Electron affinity, minimum direct gap and ionisation energy of films with (001) faces

Collected here are 10 films with (001) faces together with their electron affinity, minimum direct gap and ionisation energy, as calculated in VASP 6.6.1 with PBEsol.

```
crystal         crystal structure                     film  electron affinity (eV)  minimum direct gap (eV)  ionisation energy (eV)
YbPbTe2(001)                    –  12 Å, Pb at the surface                     3.6                     0.90                   4.277
CsBSe3(001)                P2_1/c                    8.9 Å                     2.9                     1.69                   4.562
BaLaYHfO6(001)                  –    9 Å, Y at the surface                     1.5                     3.44                   4.838
PtI2(001)                  P2_1/c                   10.0 Å                     5.2                     0.56                   5.734
Pb2P2S7(001)                   C2                    7.3 Å                     3.8                     2.19                   5.860
MgGeO2(001)                  Pnma                    5.0 Å                     3.0                     3.44                   5.978
Li2HIO(001)                  Pnma                    6.5 Å                     2.0                     4.02                   6.011
ZrO2(001)                    Pnma                   19.4 Å                     2.4                     3.85                   6.199
NbAlO4(001)                  C2/m                   18.5 Å                     3.7                     3.33                   6.912
ZrSiO4(001)                     –   13 Å, O at the surface                     3.3                     4.22                   7.457
```

The minimum direct gap and the ionisation energy largely go together: a larger minimum direct gap usually comes with a higher ionisation energy. CsBSe3(001) and PtI2(001) provide a counterexample. The minimum direct gap of CsBSe3(001) is larger (1.69 eV against 0.56 eV), but the ionisation energy of CsBSe3(001) is lower (4.562 eV against 5.734 eV). A mean ionisation energy of 6.232 eV belongs to the 6 crystals that contain oxygen, and one of 5.108 eV to all the others. The highest ionisation energy belongs to ZrSiO4(001) (7.457 eV) and the lowest to YbPbTe2(001) (4.277 eV).